**Calculated values of interlayer binding energy, layer spacing and mean nearest-neighbour distance across sheets that contain selenium**

The table lists the interlayer binding energy, layer spacing and mean nearest-neighbour distance of 16 sheets that contain selenium. We calculate all values with PET-MAD-S 1.6+D3(BJ) in UPET.

```
crystal                          form  binding energy of the two layers (J/m²)  layer spacing (Å)  mean nearest-neighbour distance (Å)
SnSeS            parallel, Se over Se                                     0.28              6.052                                2.628
ZrSeS          turned 180°, S over Se                                     0.23              6.539                                2.608
HfSeS             parallel, S over Se                                     0.23              6.600                                2.583
MoTeSe     parallel, Se over a hollow                                     0.43              6.718                                2.599
SnSe2         turned 180°, Se over Se                                     0.17              6.985                                2.710
WSe2             parallel, Se over Se                                     0.31              7.078                                2.530
GaInSe2       turned 180°, Se over In                                     0.29              8.248                                2.558
In2SeS        turned 180°, Se over In                                     0.30              8.310                                2.584
InSe       parallel, Se over a hollow                                     0.29              8.401                                2.644
SbAsTeSe2     turned 180°, Se over As                                     0.36              9.672                                2.772
ScSbTeSe2        parallel, Te over Sb                                     0.41              9.880                                2.806
BiSbTe2Se        parallel, Te over Se                                     0.34             10.195                                3.010
Sc2Te2Se         parallel, Te over Se                                     0.22             10.562                                2.784
Sb2TeSe2         parallel, Se over Te                                     0.20             10.810                                2.901
BiSbTeSe2        parallel, Se over Se                                     0.18             10.819                                2.891
Bi2Te2Se         parallel, Te over Te                                     0.18             11.242                                3.049
```

Of all entries, Bi2Te2Se shows the largest layer spacing, at 11.242 Å, while SnSeS shows the smallest layer spacing, at 6.052 Å. A larger mean nearest-neighbour distance mostly goes with a larger layer spacing in this set.

The trend does not hold for SnSeS and WSe2. Although the mean nearest-neighbour distance of SnSeS is larger (2.628 Å against 2.530 Å), its layer spacing is smaller (6.052 Å against 7.078 Å). We find a further counterexample in ZrSeS and GaInSe2. With 2.608 Å, ZrSeS has the larger mean nearest-neighbour distance, while GaInSe2 reaches 2.558 Å. The layer spacing of ZrSeS, however, is smaller, at 6.539 Å compared with 8.248 Å for GaInSe2. Averaged over the 8 crystals that contain tellurium, the layer spacing is 9.987 Å. The other crystals give a mean of 7.277 Å.